This entry collects band gap and effective electron mass of 6 crystals that contain platinum. We calculated everything with LDA, using VASP. The crystal structures were relaxed beforehand with PBE+D3(BJ). The mean atomic mass is not a calculated result. It follows directly from the formula.

| crystal | structure | mean atomic mass (u) | band gap (eV) | electron mass (mₑ) |
|---|---|---|---|---|
| PtSnS4 | C2/m | 73.67 | 0.68 | 0.920 |
| HfPt3S8 | C2/m | 85.02 | 0.67 | 0.464 |
| ZrPtS4 | P2/m | 69.09 | 0.47 | 0.429 |
| HfPtS4 | P2/m | 83.64 | 0.56 | 0.424 |
| PtSn2S6 | P-3m1 | 69.43 | 0.48 | 0.400 |
| PtSn2SeS5 | P3m1 | 74.64 | 0.32 | 0.354 |

The band gap of PtSnS4 is largest in the table at 0.68 eV, while that of PtSn2SeS5 is smallest at 0.32 eV. In most cases the crystal with the larger band gap also has the larger effective electron mass. Not every pair follows it. For HfPtS4 the band gap is 0.56 eV and for ZrPtS4 it is 0.47 eV, but the effective electron mass of HfPtS4 (0.424 mₑ) is smaller than that of ZrPtS4 (0.429 mₑ). With band gap values of 0.68 eV and 0.67 eV, PtSnS4 and HfPt3S8 are almost level, yet their effective electron masses differ clearly (0.920 mₑ against 0.464 mₑ). With LDA, calculated band gaps usually come out smaller than the measured values.